The maximum shift of a host atom, outward shift of the neighbours and density of states near the Fermi level of point defects in crystals that contain silicon

The table lists the maximum shift of a host atom, outward shift of the neighbours and density of states near the Fermi level of 9 point defects in crystals that contain silicon, all calculated with r2SCAN in VASP.

```
crystal     crystal structure                                                             defect  max. shift of a host atom (Å)  mean outward shift of neighbours (Å)  DOS within 0.4 eV of the Fermi level (states/eV per atom)
TiIrSi2                Pmc2_1                                       Ir vacancy, cell of 31 atoms                            1.0                                 −0.15                                                        0.5
ZrHfTi2Si8                 Pm                         Ti vacancy (site 2 of 2), cell of 23 atoms                            0.1                                 −0.07                                                        0.3
Si2GeSn                  P3m1        Sn-on-Si antisite (next to 3 Ge and 1 Si), cell of 32 atoms                            0.2                                  0.14                                                        0.1
PtSi                     Pnma                                Si-on-Pt antisite, cell of 32 atoms                            0.3                                  0.02                                                        0.3
Cr6InSi                  Pm-3                                       In vacancy, cell of 31 atoms                            0.2                                 −0.15                                                        0.8
Si2Ge3Sn                 P3m1                 Si-on-Ge antisite (next to 4 Si), cell of 24 atoms                            0.0                                 −0.03                                                        0.1
MgCuSi                  P-62m               Si vacancy (next to 6 Cu and 3 Mg), cell of 26 atoms                            0.5                                 −0.09                                                        0.3
LaIrSi3                  I4mm                                       La vacancy, cell of 24 atoms                            0.1                                 −0.07                                                        0.3
Pt8Si3Ge                 C2/m  Ge-on-Pt antisite (next to 2 Ge, 6 Pt and 2 Si), cell of 24 atoms                            0.1                                  0.02                                                        0.3
```

In general, the outward shift of the neighbours is smaller where the density of states near the Fermi level is higher, though not in every case. The tendency does not hold for the Si-on-Pt antisite in PtSi and the Si-on-Ge antisite in Si2Ge3Sn. The density of states near the Fermi level of the Si-on-Pt antisite in PtSi is higher (0.3 states/eV per atom against 0.1 states/eV per atom), but its outward shift of the neighbours is larger (0.02 Å against −0.03 Å). The 3 crystals that contain germanium have a mean outward shift of the neighbours of 0.04 Å, the others one of −0.09 Å.